# Computed maximum atomic spin moment and gap between filled and empty levels for lead-doped crystals

With r2SCAN in VASP, the maximum atomic spin moment and gap between filled and empty levels were calculated for 12 lead-doped crystals. The table collects the results. These calculations start from structures that had already been relaxed with PBEsol.

```
crystal,crystal structure,defect,max. spin moment of an atom (μB),gap between filled and empty levels (eV)
AlAs,Imm2,"Pb-doped, −1.5% biaxial strain in the (110) plane, cell of 32 atoms",0.103,0.0
Li7NbO6,R3,"Pb-doped, cell of 28 atoms",0.671,0.0
ScAuO2,R-3m,"Pb-doped, cell of 28 atoms",0.100,0.0
AlP,zinc blende,"Pb-doped, cell of 32 atoms",0.085,0.0
AlGaIn2O6,P-6m2,"Pb-doped, cell of 30 atoms",0.254,0.0
LiCSN,P6_3mc,"Pb-doped, cell of 32 atoms",0.249,0.0
NaBr,rock salt,"Pb-doped, cell of 32 atoms",0.479,0.0
ScAlIn2O6,R3,"Pb-doped, cell of 40 atoms",0.241,0.1
AlGa2InO6,R3,"Pb-doped, cell of 40 atoms",0.252,0.1
AlBiO3,R3c,"Pb-doped, cell of 40 atoms",0.214,0.2
AlN,R3m,"Pb-doped, +2.25% biaxial strain in the (111) plane, cell of 32 atoms",0.162,0.3
Sc3InO6,R3,"Pb-doped, cell of 40 atoms",0.242,0.4
```

Sorting the entries by maximum atomic spin moment does not put them in any recognisable order of gap between filled and empty levels.